### Calculated density and mean nearest-neighbour distance for a set of crystals that contain copper

The table below lists the density and mean nearest-neighbour distance of 6 crystals that contain copper, calculated with CHGNet 0.3.0 in the chgnet package.

```
crystal             density (g/cm³)  mean nearest-neighbour distance (Å)
CuAu3 (Cu3Au type)             16.3                                 2.87
GdCuSb2 (P4/nmm)                8.3                                 2.90
AlIn2Cu3O6 (C2/m)               5.9                                 1.91
CdCu2SnS4 (I-42m)               4.6                                 2.38
AlCuAg (P3m1)                   7.2                                 2.63
LaCuPO (P4/nmm)                 6.1                                 2.37
```

There is a general trend for the density and the mean nearest-neighbour distance to rise together, although it does not hold for every crystal. CuAu3 goes against the trend when set beside GdCuSb2. Its density is higher, 16.3 g/cm³ against 8.3 g/cm³, while its mean nearest-neighbour distance is smaller, 2.87 Å against 2.90 Å. At the two ends of the mean nearest-neighbour distance range stand GdCuSb2, at the top with 2.90 Å, and AlIn2Cu3O6, at the bottom with 1.91 Å.